Below are lattice parameter a, minimum direct gap and density of 7 crystals of space group I-43m. None of the values is measured. They were computed in SIESTA 5.4.2 with PBE. The mean atomic mass column needs no calculation. The formula alone fixes it.

```json
[
  {"crystal": "Na3AsS4", "a (Å)": 7.14, "minimum direct gap (eV)": 1.253, "mean atomic mass (u)": 34, "density (g/cm³)": 2.485},
  {"crystal": "Na3NbS4", "a (Å)": 7.20, "minimum direct gap (eV)": 1.760, "mean atomic mass (u)": 36, "density (g/cm³)": 2.580},
  {"crystal": "Na3SbS4", "a (Å)": 7.27, "minimum direct gap (eV)": 1.624, "mean atomic mass (u)": 40, "density (g/cm³)": 2.759},
  {"crystal": "Na3TaS4", "a (Å)": 7.20, "minimum direct gap (eV)": 2.171, "mean atomic mass (u)": 47, "density (g/cm³)": 3.359},
  {"crystal": "NbTl3Se4", "a (Å)": 8.09, "minimum direct gap (eV)": 2.124, "mean atomic mass (u)": 128, "density (g/cm³)": 6.421},
  {"crystal": "VTl3Se4", "a (Å)": 7.96, "minimum direct gap (eV)": 1.610, "mean atomic mass (u)": 122, "density (g/cm³)": 6.461},
  {"crystal": "TaTl3Se4", "a (Å)": 8.10, "minimum direct gap (eV)": 2.270, "mean atomic mass (u)": 139, "density (g/cm³)": 6.943}
]
```

Sorting by mean atomic mass roughly sorts by minimum direct gap too. The crystals with a higher mean atomic mass mostly show a larger minimum direct gap. Compare VTl3Se4 with Na3NbS4. The mean atomic mass of VTl3Se4 is higher, at 122 u against 36 u. The minimum direct gap of VTl3Se4 is smaller, at 1.610 eV against 1.760 eV. This breaks the trend. The minimum direct gap spans from 1.253 eV for Na3AsS4 to 2.270 eV for TaTl3Se4.